Below are density of states near the Fermi level and Fermi velocity for 9 crystals of two elements. These are calculated values, obtained with r2SCAN in Quantum ESPRESSO. Relaxation of the structures was done earlier with PBEsol, not with the method used here. The atomic mass column is taken from the formula. It was not calculated.

| crystal | DOS within 0.2 eV of the Fermi level (states/eV per atom) | mean Fermi velocity (×10⁵ m/s) | mean atomic mass (u) |
|---|---|---|---|
| TiTa (R-3m) | 1.361 | 4.36 | 114.4 |
| AgRu3 (Cmmm) | 1.299 | 3.63 | 102.8 |
| LaZn (CsCl type) | 0.904 | 4.62 | 102.1 |
| TaC (rock salt) | 0.313 | 9.57 | 96.5 |
| Ti2Co (antifluorite) | 0.885 | 3.38 | 51.6 |
| Ti2Ni (antifluorite) | 1.585 | 2.11 | 51.5 |
| MoSi2 (fluorite) | 0.736 | 4.59 | 50.7 |
| CrP (rock salt) | 0.342 | 6.17 | 41.5 |
| FeN (zinc blende) | 0.579 | 4.02 | 34.9 |

In most cases, the crystal with the higher density of states near the Fermi level has the lower Fermi velocity. The tendency does not hold for TiTa and Ti2Co. Here TiTa has the higher density of states near the Fermi level, 1.361 states/eV per atom against 0.885 states/eV per atom, but a higher Fermi velocity, 4.36 ×10⁵ m/s against 3.38 ×10⁵ m/s.

The mean density of states near the Fermi level is 1.277 states/eV per atom for crystals that contain titanium, of which there are 3. For the rest it is 0.696 states/eV per atom. The highest density of states near the Fermi level is found for Ti2Ni, with 1.585 states/eV per atom. The lowest is found for TaC, with 0.313 states/eV per atom.